In VASP, with PBEsol, the Young's modulus, effective hole mass and minimum direct gap were calculated for 10 crystals of four elements, and the table reports the results.

<table>
<tr><th>crystal</th><th>structure</th><th>Young's modulus (GPa)</th><th>hole mass (mₑ)</th><th>minimum direct gap (eV)</th></tr>
<tr><td>GaInB2N4</td><td>I-4</td><td>374.3</td><td>1.08</td><td>2.86</td></tr>
<tr><td>Ba2TaAlO6</td><td>P4/mmm</td><td>281.9</td><td>1.40</td><td>1.25</td></tr>
<tr><td>Al2Ga3InN6</td><td>P31m</td><td>254.2</td><td>0.49</td><td>2.09</td></tr>
<tr><td>TiCd2SnO6</td><td>R3</td><td>128.0</td><td>1.24</td><td>2.30</td></tr>
<tr><td>Zn2BeSeS2</td><td>I-4m2</td><td>99.0</td><td>0.37</td><td>2.32</td></tr>
<tr><td>Sc2AlGaS6</td><td>R3</td><td>73.6</td><td>0.40</td><td>1.84</td></tr>
<tr><td>CaMg2Hg3O6</td><td>C2/m</td><td>69.1</td><td>1.25</td><td>2.33</td></tr>
<tr><td>Zn2Cd2Te3Se</td><td>C2</td><td>50.3</td><td>0.16</td><td>0.76</td></tr>
<tr><td>CsGeBrCl2</td><td>P4/mmm</td><td>40.2</td><td>0.05</td><td>0.31</td></tr>
<tr><td>K2Ag2TeSe</td><td>P4mm</td><td>34.7</td><td>0.28</td><td>0.51</td></tr>
</table>

The Young's modulus and the effective hole mass tend to rise together: crystals with a higher Young's modulus mostly show a larger effective hole mass. An exception is Al2Ga3InN6 against CaMg2Hg3O6: Al2Ga3InN6 has the higher Young's modulus of the two (254.2 GPa against 69.1 GPa), yet its effective hole mass of 0.49 mₑ is smaller than that of CaMg2Hg3O6 (1.25 mₑ). The Young's modulus ranges from 34.7 GPa for K2Ag2TeSe to 374.3 GPa for GaInB2N4.